# Crystals of three elements: calculated Young's modulus, minimum optical phonon frequency and transverse speed of sound

The table below collects the calculated Young's modulus, minimum optical phonon frequency and transverse speed of sound of 8 crystals of three elements, obtained with PET-MAD-S 1.6 in UPET 0.3.1.

```
crystal,Young's modulus (GPa),min. optical phonon at Γ (cm⁻¹),transverse speed of sound (km/s)
TlAgSe2 (I-42d),31,21.8,1.289
AgInTe2 (P-4m2),34,32.3,1.453
Sn3Se2S (Immm),43,-102.9,1.670
Ba3Al2Pb2 (Immm),49,37.1,1.877
LiSbTe2 (R-3m),49,14.7,1.884
Cu2AgSn (Pm),80,59.5,1.771
OsTeSe (Pmn2_1),218,106.4,2.936
Zr2W3N5 (P-6m2),378,70.9,3.514
```

As a rule, the transverse speed of sound tends to be higher where the Young's modulus is higher. One exception is Cu2AgSn: its Young's modulus is higher than that of LiSbTe2 (80 GPa against 49 GPa), yet its transverse speed of sound, 1.771 km/s, is lower than that of LiSbTe2, 1.884 km/s. The Young's modulus ranges from 31 GPa for TlAgSe2 to 378 GPa for Zr2W3N5. In the table of phonon frequencies, negative entries stand for imaginary frequencies, and an imaginary frequency indicates that the structure is not stable in this form.